Each row is one of 11 point defects in crystals that contain sulfur, with its calculated maximum shift of a host atom and defect formation energy. The method was PET-OMat-S, and the program was UPET.

| crystal | crystal structure | defect | max. shift of a host atom (Å) | defect formation energy (eV) |
|---|---|---|---|---|
| RbHf2AlS5O | Amm2 | Rb interstitial, cell of 31 atoms | 2.67 | -2.07 |
| Pb3SeS2 | I4/mmm | Cu interstitial, cell of 31 atoms | 0.35 | 1.03 |
| TaS2 | – | S-on-Ta antisite, sheet, cell of 36 atoms | 0.21 | 1.43 |
| ZnHgSeS | R3m | Hg-on-S antisite, cell of 28 atoms | 1.58 | 1.82 |
| Zn3HgS4 | P-4m2 | S-on-Hg antisite, +1.2% biaxial strain in the (001) plane, cell of 32 atoms | 0.62 | 1.90 |
| ZnCd3S4 | P-43m | S vacancy, cell of 31 atoms | 0.58 | 2.46 |
| Ni3S4 | Fd-3m | Ni vacancy (6-fold site), cell of 27 atoms | 0.07 | 2.66 |
| BaS | rock salt | Ba interstitial, cell of 33 atoms | 0.53 | 3.17 |
| Ti6SeS5 | P-6m2 | S vacancy (site 1 of 3), cell of 35 atoms | 0.05 | 3.87 |
| PbS | rock salt | Pb-on-S antisite, cell of 54 atoms | 0.12 | 4.22 |
| Al5CuS8 | F-43m | Al vacancy (6-fold site), cell of 27 atoms | 0.14 | 4.93 |

- The maximum shift of a host atom ranges from 0.05 Å for the S vacancy in Ti6SeS5 to 2.67 Å for the Rb interstitial in RbHf2AlS5O.
- Crystals with a larger maximum shift of a host atom tend to have a lower defect formation energy.
- One exception is the S-on-Hg antisite in Zn3HgS4. Its maximum shift of a host atom is larger than that of the Cu interstitial in Pb3SeS2, 0.62 Å against 0.35 Å. Yet its defect formation energy is higher, 1.90 eV against 1.03 eV.
- Here too the tendency fails. The maximum shift of a host atom of the S vacancy in ZnCd3S4 (0.58 Å) is larger than that of the S-on-Ta antisite in TaS2 (0.21 Å), but the defect formation energy of the S vacancy in ZnCd3S4 (2.46 eV) is higher than that of the S-on-Ta antisite in TaS2 (1.43 eV).

All defects here carry no charge. Energies refer to atoms exchanged with the pure elements.